### Calculated mean nearest-neighbour distance, density and minimum direct gap for crystals of space group I-42m that contain oxygen

The values in this table are mean nearest-neighbour distance, density and minimum direct gap for 9 crystals of space group I-42m that contain oxygen, calculated in the unnamed code at the PBEsol level. The mean atomic mass column comes from the chemical formula alone, not from the calculations.

```
crystal,mean nearest-neighbour distance (Å),density (g/cm³),mean atomic mass (u),minimum direct gap (eV)
Zr3GeO8,1.945,6.0,39.52,4.20
K3VO4,2.059,2.4,29.03,3.80
SrCaZr2O6,2.167,5.1,40.61,3.78
Zr2HfTiO8,1.977,6.8,44.73,3.61
YScAl2O6,1.935,4.9,28.38,3.02
Rb3NbO8,1.853,4.0,39.78,2.97
BaZr2SnO6,2.207,6.3,53.45,2.64
Al4CN2O,1.911,3.1,20.49,2.41
BaCaTi2O6,2.088,5.2,36.91,2.03
```

The mean atomic mass and the density broadly move together here. A higher mean atomic mass usually means a higher density, though not in every case. SrCaZr2O6 and Zr3GeO8 are a case where the trend breaks. Although SrCaZr2O6 has the higher mean atomic mass, at 40.61 u versus 39.52 u, its density is lower, at 5.1 g/cm³ versus 6.0 g/cm³. The atoms of SrCaZr2O6 are heavier than those of Zr3GeO8, yet SrCaZr2O6 is the less dense of the two. The reason is that they take up more room: the volume per atom is 13.31 Å³ for SrCaZr2O6 against 10.86 Å³ for Zr3GeO8. Since density is mean atomic mass over volume per atom, the extra volume outweighs the extra mass. Another exception shows up when Rb3NbO8 is compared with BaCaTi2O6. The mean atomic mass of Rb3NbO8 is higher, 39.78 u against 36.91 u, yet its density is lower: 4.0 g/cm³ for Rb3NbO8 and 5.2 g/cm³ for BaCaTi2O6. Rb3NbO8 ends up less dense even though its atoms weigh more on average. They are simply spread out more, with a volume per atom of 16.51 Å³ against 11.86 Å³ for BaCaTi2O6. Because density is mean atomic mass over volume per atom, this is enough to put Rb3NbO8 below BaCaTi2O6. The density is highest for Zr2HfTiO8, with 6.8 g/cm³, and lowest for K3VO4, with 2.4 g/cm³.